On the volume per atom and longitudinal speed of sound of crystals of 5 elements

The following table holds calculated volume per atom and longitudinal speed of sound for 20 crystals of 5 elements. The calculations used MACE-MPA-0 and were run in MACE 0.3.16.

```
crystal,volume per atom (Å³),longitudinal speed of sound (km/s)
Zr2HfMoC2N2 (Pm),12.3,6.686
YAl2Ga4InN8 (Cm),12.6,6.615
Hf4TaNb2VN8 (Fmm2),11.0,6.413
Ti3Al3CoIr2Ru3 (Imm2),14.0,6.397
MgZnGa2In2O8 (Pm),12.1,6.225
MgTiZnSnO6 (R3),11.3,6.106
Al8Co3NiCu3Pt (Pmm2),12.5,5.945
NiPtRu2Si3Ge (Pm),14.1,5.521
Al4Ga2SbAs4P (C222),23.9,5.422
Al2Ga4Sb2AsP3 (Cm),24.1,5.236
Ga6In2SbAsP6 (P1),23.6,5.078
Ti2MnAl2FePt2 (P-4m2),13.8,5.048
LiNbAgBiO6 (R3),12.8,4.886
Y2Re4SiGeC2 (Amm2),16.0,4.787
ZrHf3Te2S2O4 (P1),16.8,4.356
NiPdH4S2O10 (P-1),11.1,4.297
Ga2In2SbAs2P (Pmm2),27.3,4.141
MgZnCd2TeSe3 (P1),29.2,3.639
GaInAg2TeSe3 (P1),28.9,3.258
GeSnBiSb3Te8 (Pm),31.7,2.746
```

The longitudinal speed of sound and the volume per atom mostly move in opposite directions: crystals with a higher longitudinal speed of sound usually show a smaller volume per atom. Ti3Al3CoIr2Ru3 and NiPdH4S2O10 go against this tendency: Ti3Al3CoIr2Ru3 has the higher longitudinal speed of sound of the two (6.397 km/s against 4.297 km/s), yet its volume per atom, 14.0 Å³, is larger than that of NiPdH4S2O10, 11.1 Å³.